### Crystals of space group Pmma compared by densities of states near the Fermi level

The table below lists the densities of states near the Fermi level of 8 crystals of space group Pmma, as calculated with PBE in FLEUR. The calculations start from structures that had already been relaxed at the PBEsol level. While the other quantities are calculated, the mean atomic mass is fixed by the chemical formula.

| crystal | mean atomic mass (u) | DOS within 0.2 eV of the Fermi level (states/eV per atom) |
|---|---|---|
| TaNbN2 | 75.47 | 0.2 |
| CdAu | 154.69 | 0.3 |
| CuAuSn2 | 124.48 | 0.3 |
| CuAgSn2 | 102.21 | 0.4 |
| InCuSn2 | 103.95 | 0.4 |
| TiTaRu2 | 107.74 | 0.7 |
| FeNi2Pt | 92.08 | 0.8 |
| TiAu | 122.42 | 0.9 |

The highest density of states near the Fermi level in the table belongs to TiAu (0.9 states/eV per atom), the lowest to TaNbN2 (0.2 states/eV per atom). The values of the density of states near the Fermi level and of the mean atomic mass appear largely unrelated in the present selection.